For 8 crystals of space group Pmm2 that contain oxygen, the band gaps were calculated with r2SCAN using VASP and are given below. Before these calculations, all structures had been relaxed with PBE. Mean atomic masses are obtained from the chemical formula, not from the calculations.

| crystal | band gap (eV) | mean atomic mass (u) |
|---|---|---|
| ZrTiSn2O6 | 1.92 | 47 |
| SrTi2PbO6 | 2.64 | 49 |
| Li2AgAuPd2O4 | 0.61 | 60 |
| Mg3Cd3Cu2O8 | 0.00 | 42 |
| SrZr2PbO6 | 3.77 | 57 |
| CaZnCu4O6 | 0.00 | 38 |
| SrHf2PbO6 | 3.78 | 75 |
| ZrHfNb2O8 | 0.00 | 49 |

The band gap increases steadily down the group in the series SrTi2PbO6 2.64 eV, SrZr2PbO6 3.77 eV, SrHf2PbO6 3.78 eV. As a tendency, the band gap is larger for the crystals with a higher mean atomic mass. The tendency fails for Li2AgAuPd2O4 and SrTi2PbO6. Although Li2AgAuPd2O4 has the higher mean atomic mass, 60 u against 49 u, its band gap of 0.61 eV is smaller than the 2.64 eV of SrTi2PbO6. A mean band gap of 3.40 eV is found for the 3 crystals that contain lead, against 0.51 eV for the remaining ones.

Some of these crystals exist only on paper, and calculations of this kind do not show which of them can be made.